The table below lists the bulk modulus, density and Young's modulus of 9 crystals of space group Cmcm, calculated with MACE-MPA-0 in MACE 0.3.16.

\begin{tabular}{lrrr}
\hline
crystal & bulk modulus (GPa) & density (g/cm³) & Young's modulus (GPa) \\
\hline
FeAsO4 & 84 & 4.373 & 122.53 \\
YMgGe & 61 & 4.569 & 105.49 \\
LiTaO3 & 63 & 5.300 & 39.98 \\
LaSn4 & 51 & 7.258 & 52.77 \\
CoCu3 & 137 & 8.811 & 143.74 \\
Cu2AgSn & 87 & 9.100 & 49.82 \\
ThRh & 116 & 11.865 & 80.54 \\
TaMo2 & 303 & 12.564 & 291.55 \\
ThPt & 115 & 14.426 & 60.97 \\
\hline
\end{tabular}

Density and bulk modulus tend to rise together here, with some exceptions. One exception: LaSn4 has the higher density (7.258 g/cm³ against 4.373 g/cm³ for FeAsO4), yet its bulk modulus (51 GPa) is lower than that of FeAsO4 (84 GPa). ThPt and CoCu3 form a further exception. ThPt has the higher density (14.426 g/cm³ against 8.811 g/cm³), yet its bulk modulus (115 GPa) is lower than that of CoCu3 (137 GPa). The highest density in the table belongs to ThPt (14.426 g/cm³), the lowest to FeAsO4 (4.373 g/cm³).